Calculated defect formation energy and outward shift of the neighbours of point defects in crystals that contain gallium

This section turns to 17 point defects in crystals that contain gallium, whose defect formation energy and outward shift of the neighbours were computed with SevenNet-0+D3(BJ) as implemented in SevenNet 0.13.0 and are listed in the table that follows.

```
crystal      crystal structure                                                                                defect  defect formation energy (eV)  mean outward shift of neighbours (Å)
Al5GaAs3P3                P3m1                                      P-on-As antisite (site 2 of 3), cell of 48 atoms                        -0.256                                 -0.07
Ga3InSe3S                 P3m1                                      S-on-Se antisite (site 1 of 3), cell of 32 atoms                        -0.234                                 -0.03
GaInSeS                   P3m1                                      Se-on-S antisite (site 4 of 4), cell of 48 atoms                         0.174                                  0.06
GaInAs2                    R3m                                                   In-on-Ga antisite, cell of 28 atoms                         0.207                                  0.14
Ga2SeS                    P3m1                                      Se-on-S antisite (site 2 of 4), cell of 48 atoms                         0.250                                  0.04
Ga2In2TeSe3                R3m                                     Te-on-Se antisite (site 3 of 3), cell of 32 atoms                         0.386                                  0.08
GaSe                       R3m                                     Se-on-Ga antisite (site 2 of 2), cell of 28 atoms                         0.576                                  0.12
AlGa2InO6                   Cm                                     In-on-Ga antisite (6-fold site), cell of 30 atoms                         0.587                                  0.13
Ga5Sb2As3                  R3m                                            Ga vacancy (site 5 of 5), cell of 29 atoms                         0.956                                 -0.35
AlGaCu2O4                 C2/m               Cu vacancy, +2.4% biaxial strain in the (10-10) plane, cell of 31 atoms                         1.006                                  0.08
GaAlP2                   P-4m2                                                    P-on-Al antisite, cell of 32 atoms                         1.636                                 -0.04
Ga2In2Se3S                P3m1    Se vacancy (site 1 of 3), +1% biaxial strain in the (0001) plane, cell of 31 atoms                         1.846                                 -0.17
AlGa2N3                  I-4m2                                                   Ga-on-Al antisite, cell of 30 atoms                         1.889                                  0.06
Ga4Se3S                   P3m1  Se vacancy (site 3 of 3), −2.4% biaxial strain in the (0001) plane, cell of 31 atoms                         2.038                                 -0.28
Al2GaIn2P5                  Pm                                     Al-on-P antisite (site 6 of 10), cell of 40 atoms                         2.473                                  0.11
AlGaPN                    P3m1    N vacancy (next to 4 Al), −1% biaxial strain in the (0001) plane, cell of 31 atoms                         4.539                                  0.06
Sc3GaO6                    R-3                                            Sc vacancy (site 2 of 2), cell of 39 atoms                        12.477                                  0.21
```

The largest outward shift of the neighbours in the table is found for the Sc vacancy in Sc3GaO6, namely 0.21 Å, and the smallest for the Ga vacancy in Ga5Sb2As3, namely -0.35 Å. In this table, the defect formation energy and the outward shift of the neighbours do not appear to be related in any clear way. Averaging the outward shift of the neighbours separately gives 0.14 Å for the 3 crystals that contain oxygen and -0.02 Å for the rest of the table. All defects are treated as neutral, with their energies given for the exchange of atoms with the pure elements.